Calculated longitudinal speed of sound, minimum optical phonon frequency and shear modulus for crystals that contain nitrogen

The table below gives the longitudinal speed of sound, minimum optical phonon frequency and shear modulus of 11 crystals that contain nitrogen, as calculated with PBEsol in the unnamed plane-wave code.

| crystal | structure | longitudinal speed of sound (km/s) | min. optical phonon at Γ (cm⁻¹) | shear modulus (GPa) |
|---|---|---|---|---|
| BeAgN | P2_1/c | 5.191 | 49.82 | 39.9 |
| In3BN4 | P-43m | 6.369 | 121.17 | 79.8 |
| Al3GaInN5 | R3m | 7.975 | 72.49 | 93.6 |
| TiMoN | Imma | 7.182 | 130.57 | 113.4 |
| YScN2 | Pmmn | 8.409 | 134.82 | 138.7 |
| InB2N3 | Cmc2_1 | 8.844 | 85.85 | 152.6 |
| HfTaNbN3 | I4mm | 6.200 | 90.56 | 131.2 |
| Ti2NbC2N | I4mm | 9.617 | 210.23 | 208.6 |
| ScCu2N2Cl | P-6m2 | 6.212 | 48.38 | 48.2 |
| Ti2VCN2 | I4mm | 10.109 | 213.51 | 206.0 |
| ZrTiN2 | P4/mmm | 8.823 | 226.02 | 171.1 |

The minimum optical phonon frequency and the shear modulus broadly rise together: the crystals with a higher minimum optical phonon frequency mostly have a higher shear modulus. This does not hold for TiMoN and InB2N3. The minimum optical phonon frequency of TiMoN is higher (130.57 cm⁻¹ against 85.85 cm⁻¹), but its shear modulus is lower, at 113.4 GPa against 152.6 GPa. The highest minimum optical phonon frequency in the table is found for ZrTiN2 (226.02 cm⁻¹), and the lowest for ScCu2N2Cl (48.38 cm⁻¹). Averaged over the 4 crystals that contain titanium, the minimum optical phonon frequency comes to 195.08 cm⁻¹. The other crystals give a mean of 86.16 cm⁻¹.